The following table presents the lattice parameter c, minimum direct gap and volume per atom of 6 crystals of space group I-4, as calculated with PBE0 using VASP.

```
crystal       c (Å)  minimum direct gap (eV)  volume per atom (Å³)
CdAgAuSiSe4  11.967                    1.603                25.547
LiCdAgSiSe4  11.872                    2.933                24.818
CdCuAgSiSe4  11.414                    2.052                24.170
AlAu2BSe4    10.447                    1.972                21.420
AlAg2BSe4    10.151                    3.095                21.837
Na2AlBSe4     8.819                    4.351                22.917
```

The values of the minimum direct gap span the interval between 1.603 eV, found for CdAgAuSiSe4, and 4.351 eV, found for Na2AlBSe4. In general, the minimum direct gap tends to be smaller where the lattice parameter c is larger. One deviation concerns LiCdAgSiSe4 and AlAu2BSe4. The lattice parameter c is larger for LiCdAgSiSe4, at 11.872 Å against 10.447 Å, but the minimum direct gap of LiCdAgSiSe4, 2.933 eV, is larger than that of AlAu2BSe4, 1.972 eV. Among the crystals in the table, 3 contain cadmium. Their mean minimum direct gap is 2.196 eV, compared with 3.139 eV for the remainder.